Calculated values only: mean nearest-neighbour distance and lattice parameter c of 7 crystals of space group I-42d, obtained with SIESTA at the RPBE level.

```
crystal  mean nearest-neighbour distance (Å)  c (Å)
GeO2                                    1.80   7.70
CO2                                     1.41   6.03
LiBS2                                   2.09   8.34
AgBS2                                   2.13   8.65
SiO2                                    1.64   7.39
AuBS2                                   2.13   8.95
SnO2                                    2.01   8.25
```

A larger mean nearest-neighbour distance tends to come with a larger lattice parameter c in this set.